# Elastic constant C44, shear modulus and density of crystals that contain arsenic

For 9 crystals that contain arsenic the table gives elastic constant C44, shear modulus and density. The numbers were calculated with RPBE, run in GPAW. The mean atomic mass is not a calculated result. It follows directly from the formula. With RPBE, volumes tend to be slightly too large, which makes the densities slightly too low.

```
crystal   structure  C44 (GPa)  mean atomic mass (u)  shear modulus (GPa)  density (g/cm³)
InAs      rock salt         16                    95                 24.8              6.5
Ge3As4        P-43m         31                    74                 26.9              4.9
GaAlAs2       P-4m2         49                    62                 39.0              4.2
Al2InAs3       P3m1         30                    66                 33.6              4.2
Si3As4        P-43m         45                    55                 37.0              4.0
Al2GaAs3       P3m1         35                    58                 39.2              4.0
Al2SbAs       P-4m2         42                    63                 33.3              3.8
Al3As2P        P3m1         37                    44                 41.7              3.1
Al2AsP          R3m         38                    40                 42.9              2.9
```

Crystals with a higher shear modulus tend to have a lower mean atomic mass, though not in every case. GaAlAs2 breaks this: its shear modulus is higher than that of Si3As4, 39.0 GPa against 37.0 GPa, yet its mean atomic mass is higher, 62 u against 55 u.